We calculated the elastic constant C13, shear modulus, mean nearest-neighbour distance and elastic constant C12 of 9 crystals that contain silver with PET-MAD-S 1.6 in UPET and give the results in the table.

<table>
<tr><th>crystal</th><th>C13 (GPa)</th><th>shear modulus (GPa)</th><th>mean nearest-neighbour distance (Å)</th><th>C12 (GPa)</th></tr>
<tr><td>Ca4Li2CdAg (R-3m)</td><td>13.20</td><td>16.6</td><td>3.260</td><td>16.19</td></tr>
<tr><td>Li2AgHF2 (P-3m1)</td><td>25.34</td><td>20.3</td><td>2.094</td><td>32.54</td></tr>
<tr><td>Sc2AgSnN4 (P-6m2)</td><td>112.37</td><td>44.9</td><td>2.144</td><td>148.35</td></tr>
<tr><td>AlGaAg2S4 (I-4)</td><td>53.75</td><td>20.4</td><td>2.341</td><td>55.42</td></tr>
<tr><td>NaAgBr2 (P4/mmm)</td><td>21.35</td><td>13.4</td><td>2.922</td><td>31.87</td></tr>
<tr><td>Li4AgBr5 (R-3m)</td><td>19.53</td><td>17.4</td><td>2.756</td><td>18.20</td></tr>
<tr><td>TiCuAgRu (I-4m2)</td><td>90.56</td><td>44.3</td><td>2.567</td><td>213.86</td></tr>
<tr><td>YZnAgP2 (P3m1)</td><td>51.25</td><td>17.4</td><td>2.578</td><td>63.00</td></tr>
<tr><td>CsAgF2 (P4/mmm)</td><td>22.56</td><td>7.3</td><td>2.744</td><td>45.21</td></tr>
</table>

The mean nearest-neighbour distance ranges from 2.094 Å for Li2AgHF2 up to 3.260 Å for Ca4Li2CdAg. The elastic constant C13 and the mean nearest-neighbour distance tend to run against each other. A higher elastic constant C13 usually comes with a smaller mean nearest-neighbour distance. This does not hold for TiCuAgRu against Li2AgHF2. With 90.56 GPa its elastic constant C13 is higher than the 25.34 GPa of Li2AgHF2, but its mean nearest-neighbour distance is larger: 2.567 Å compared with 2.094 Å.